# Shear modulus and longitudinal speed of sound of crystals of space group R3

What follows are calculated shear modulus and longitudinal speed of sound for 15 crystals of space group R3. I did the calculations in the unnamed plane-wave code at the r2SCAN level.

```
crystal,shear modulus (GPa),longitudinal speed of sound (km/s)
Hg6Se5S,13.30,3.0
La4Y2O9,37.44,5.3
Mg2Zn3CdO6,39.31,6.0
NaLiNb2O6,41.59,5.7
GaIn2BiO6,58.50,5.6
Sc2AlN3,65.29,8.3
MgHf2ZnO6,65.90,5.7
MgZnSn2O6,68.95,6.4
Sc2AlBiO6,70.18,6.7
GdGa3O6,73.97,6.3
Lu2MgHfO6,77.05,5.4
YScGa2O6,77.82,7.3
MgZnGe2O6,88.56,7.4
Ga3InO6,89.32,7.0
MgZnSi2O6,110.05,8.9
```

As far as I can see, longitudinal speed of sound and shear modulus tend to rise together here. An exception I noticed is Sc2AlN3: its longitudinal speed of sound of 8.3 km/s is above the 5.4 km/s of Lu2MgHfO6, but its shear modulus, 65.29 GPa, is lower than the 77.05 GPa I get for Lu2MgHfO6. The shear modulus of La4Y2O9 is 37.44 GPa and that of Lu2MgHfO6 is 77.05 GPa, even though their longitudinal speeds of sound are nearly equal (5.3 km/s and 5.4 km/s). Going down the group, the longitudinal speed of sound falls at every step: MgZnSi2O6 8.9 km/s, MgZnGe2O6 7.4 km/s, MgZnSn2O6 6.4 km/s.